Computed Poisson's ratio, volume per atom and bulk modulus for a set of crystals that contain oxygen

Using MACE-MPA-0 as implemented in MACE, we computed the Poisson's ratio, volume per atom and bulk modulus of 10 crystals that contain oxygen, and the table shows them side by side.

```
crystal     structure  Poisson's ratio  volume per atom (Å³)  bulk modulus (GPa)
HfZn2SnO6      P2_1/c            0.297                 11.50                 177
BaSrTiNbO6       Pmmm            0.272                 13.37                 162
SrCaGe2O6        Pmma            0.208                 11.16                 160
Mg3ZnO4        P4/mmm            0.239                  9.80                 154
InTlB2O6          R-3            0.320                 11.42                 132
SbO             Pm-3m            0.391                 17.03                 120
Ba2ZnSeO6       Fm-3m            0.326                 13.34                 106
CdBi2O6        Pmn2_1            0.278                 14.95                  87
MgTeO4           Cmcm            0.236                 13.76                  53
HfMoO5         Pmc2_1            0.270                 18.33                  26
```

The highest bulk modulus in the table belongs to HfZn2SnO6, at 177 GPa, and the lowest bulk modulus to HfMoO5, at 26 GPa. In most rows, volume per atom and bulk modulus pull in opposite directions: a larger volume per atom usually comes with a lower bulk modulus. One pair that goes against it is HfZn2SnO6 and Mg3ZnO4. Although HfZn2SnO6 has the larger volume per atom, 11.50 Å³ compared with 9.80 Å³, its bulk modulus of 177 GPa is higher than the 154 GPa of Mg3ZnO4.